### Computed maximum atomic spin moment, gap between filled and empty levels, distance to the site's neighbours and change in volume per atom in point defects in crystals that contain tantalum

Here I collect 7 point defects in crystals that contain tantalum together with their maximum atomic spin moment, gap between filled and empty levels, distance to the site's neighbours and change in volume per atom. All values come from my own PBE calculations in the unnamed code.

| crystal | crystal structure | defect | max. spin moment of an atom (μB) | gap between filled and empty levels (eV) | mean distance to neighbours (Å) | change in volume (%) |
|---|---|---|---|---|---|---|
| YScTa2O8 | P2 | 12.5% F | 0.1 | 0.1 | 2.2439 | 2.552 |
| Na2TaNbO6 | R3 | N-doped, cell of 30 atoms | 0.5 | 0.0 | 2.0269 | 0.798 |
| YTaO4 | P2/c | 12.5% N | 0.5 | 0.6 | 1.9526 | 1.359 |
| TaNbAl2N4O2 | P1 | 12.5% C | 0.4 | 0.9 | 1.9852 | 1.901 |
| TaAlN2O | Cc | Ti-doped, cell of 30 atoms | 0.4 | 0.1 | 1.9004 | -0.415 |
| TaNb2BiO10 | Amm2 | Sn-doped, cell of 28 atoms | 0.2 | 0.0 | 2.0154 | 2.722 |
| Ta2O5 | Cmmm | 5% N | 0.5 | 0.8 | 2.0904 | 0.577 |

I can make out no clear relation between maximum atomic spin moment and gap between filled and empty levels in this table.